Calculated change in volume per atom, maximum atomic spin moment and density of states near the Fermi level of point defects in crystals that contain nickel

The following table gives calculated values for the change in volume per atom, maximum atomic spin moment and density of states near the Fermi level of 18 point defects in crystals that contain nickel. The calculations were carried out in the unnamed code with PBEsol.

| crystal | crystal structure | defect | change in volume (%) | max. spin moment of an atom (μB) | DOS within 0.4 eV of the Fermi level (states/eV per atom) |
|---|---|---|---|---|---|
| Ni3Pt | Cmmm | 8.33% Cu | 0.4 | 0.76 | 1.4 |
| NiPt3 | Cu3Au type | 4.17% Zn | -0.5 | 0.68 | 1.4 |
| FeCo3Ni3Ge | P4mm | Al-doped, cell of 32 atoms | 0.4 | 2.52 | 1.0 |
| Fe7Co4Ni3 | P4/mmm | 14.3% Zn | 0.8 | 2.76 | 0.9 |
| Fe2Co3Ni3 | Fmmm | 16.7% Al | 1.4 | 2.59 | 0.9 |
| Fe8Co3Ni | Pm-3m | As-doped, cell of 24 atoms | 0.5 | 2.70 | 0.9 |
| Fe3CoNi4Pd4 | Pmm2 | 16.7% Mn | 0.5 | 3.17 | 0.9 |
| MnFeNi4Pd2 | Pm | 25% Pt | 0.3 | 3.55 | 0.8 |
| FeNi | P4/mmm | Au-doped, cell of 32 atoms | 2.2 | 2.63 | 0.8 |
| MnNi | CsCl type | Pd-doped, cell of 32 atoms | 1.4 | 3.45 | 0.8 |
| VCo4Ni3Si4 | Pm | 25% Cu | 2.1 | 0.34 | 0.7 |
| MnFeNi3Pd3 | Pmmm | 16.7% Li | -1.5 | 3.61 | 0.7 |
| Ti4NiRu5 | P4/mmm | 10% Fe | -0.7 | 2.38 | 0.7 |
| MnNiP | P-62m | 11.1% Pt | 2.7 | 2.35 | 0.6 |
| Sc5Co4Ni | P4/mmm | Fe-doped, cell of 40 atoms | -0.2 | 0.47 | 0.6 |
| HfCoNiSi2 | C2/m | Zn-doped, cell of 30 atoms | 1.1 | 0.13 | 0.6 |
| FeNi3B4 | Pm | Co-doped, cell of 32 atoms | -0.1 | 0.53 | 0.4 |
| NiCuO4 | Imma | Cr-doped, cell of 24 atoms | 4.0 | 0.26 | 0.4 |

Of the crystals in the table, Cr-doped NiCuO4 has the largest change in volume per atom, 4.0 %, and MnFeNi3Pd3 with 16.7% Li has the smallest, -1.5 %. Knowing the change in volume per atom of a crystal in this table does not allow a reliable guess at its maximum atomic spin moment.